Using VASP at the PBEsol level, we obtain the effective electron mass and electronic permittivity of 18 crystals that contain fluorine, listed in the table.

```
crystal	structure	electron mass (mₑ)	electronic relative permittivity
NaO3F	P2_13	4.534	2.66
Cs2NiF6	Fm-3m	4.420	2.39
SrPb3F8	Pm-3m	1.117	3.11
Ca3PbF8	Pm-3m	1.075	2.60
NaAsF6	Fm-3m	0.939	1.74
CsAsF6	R-3	0.930	2.07
K4HF3	Pm-3m	0.926	2.21
RbAsF6	R-3	0.919	2.03
Sr3CdF8	Pm-3m	0.551	2.41
NaMgF3	Pnma	0.536	1.96
CsNa3F4	Pm-3m	0.528	2.08
ZnF2	P3_121	0.527	2.21
K4ClF3	Pm-3m	0.524	2.10
BaSrCu2S2F2	P4mm	0.515	5.72
MgZnF4	I4_1md	0.488	2.27
Rb3KF4	Pm-3m	0.483	2.11
CsRb3F4	Pm-3m	0.452	2.22
Ba2CdSe2F2	P-4m2	0.288	5.07
```

We find no clear connection between the electronic permittivity and the effective electron mass here. The effective electron mass spans from 0.288 mₑ for Ba2CdSe2F2 to 4.534 mₑ for NaO3F.